Crystals of two elements: volume per atom and density

For 14 crystals of two elements I computed the volume per atom and density using PBEsol+D3 as implemented in GPAW. The values are collected below. Unlike the other columns, the mean atomic mass needs no calculation, since the formula fixes it.

| crystal | structure | volume per atom (Å³) | density (g/cm³) | mean atomic mass (u) |
|---|---|---|---|---|
| MgO2 | R-3m | 9.9 | 3.14 | 19 |
| Ti2O | CdI2 type | 11.7 | 5.29 | 37 |
| CoO | rock salt | 9.6 | 6.48 | 37 |
| AlNi3 | Fm-3m | 10.8 | 7.83 | 51 |
| AlRh | CsCl type | 12.9 | 8.35 | 65 |
| NbCo2 | cubic Laves | 11.9 | 9.83 | 70 |
| CdS | wurtzite | 23.9 | 5.01 | 72 |
| TiAg | P4/nmm | 16.0 | 8.10 | 78 |
| NbRu3 | Cu3Au type | 13.9 | 11.82 | 99 |
| PbO | P4/nmm | 18.9 | 9.80 | 112 |
| BiO | R3m | 20.7 | 9.04 | 112 |
| FePt | P4/mmm | 13.1 | 15.88 | 125 |
| Ag3Au | Cu3Au type | 16.2 | 13.32 | 130 |
| TaRu | CsCl type | 15.2 | 15.43 | 141 |

The density ranges from 3.14 g/cm³ for MgO2 to 15.88 g/cm³ for FePt. Crystals with a higher mean atomic mass mostly have a higher density as well, though not without exceptions.

CdS does not fit this: its mean atomic mass is higher than that of AlNi3 (72 u against 51 u), yet its density is lower (5.01 g/cm³ against 7.83 g/cm³). The lower density of CdS compared with AlNi3 is explained by the room its atoms take up, 23.9 Å³ per atom against 10.8 Å³. That more than makes up for their greater mass. The 5 crystals that contain oxygen have a mean density of 6.75 g/cm³, the others one of 10.62 g/cm³.